I calculated the electron affinity, minimum direct gap and surface energy of 10 films that contain sulfur with PBE, using Quantum ESPRESSO, and collected the results in the table below.

| crystal | crystal structure | film | electron affinity (eV) | minimum direct gap (eV) | surface energy (J/m²) |
|---|---|---|---|---|---|
| AgGaS2(110) | I-42d | 6.1 Å | 4.1 | 1.931 | 0.350 |
| Zn3Te2S(100) | I-4m2 | 4.2 Å | 3.4 | 1.788 | 0.191 |
| AgPS3(110) | C2/m | 11.3 Å | 4.3 | 1.629 | 0.049 |
| Y2Se2S(11-20) | P-6m2 | 4.4 Å | 4.0 | 0.946 | 0.544 |
| SrCaTeS(11-20) | R3m | 6.6 Å | 2.7 | 1.299 | 0.671 |
| Mg2SO(110) | P4/mmm | 14.6 Å | 2.7 | 3.106 | -0.075 |
| Hg5Te2Se2S(11-20) | R3m | 9.0 Å | 4.6 | 0.652 | 0.065 |
| MgZnSeS(11-20) | P3m1 | 12.1 Å | 3.7 | 2.342 | 0.298 |
| HgS(10-10) | P6_3mc | 7.4 Å | 5.1 | 0.489 | 0.170 |
| SnS2(001) | Fd-3m | 5.3 Å | 4.8 | 1.226 | 0.276 |

Across this table, the electron affinity shows no clear dependence on the surface energy. The surface energy ranges from -0.075 J/m² for Mg2SO(110) up to 0.671 J/m² for SrCaTeS(11-20).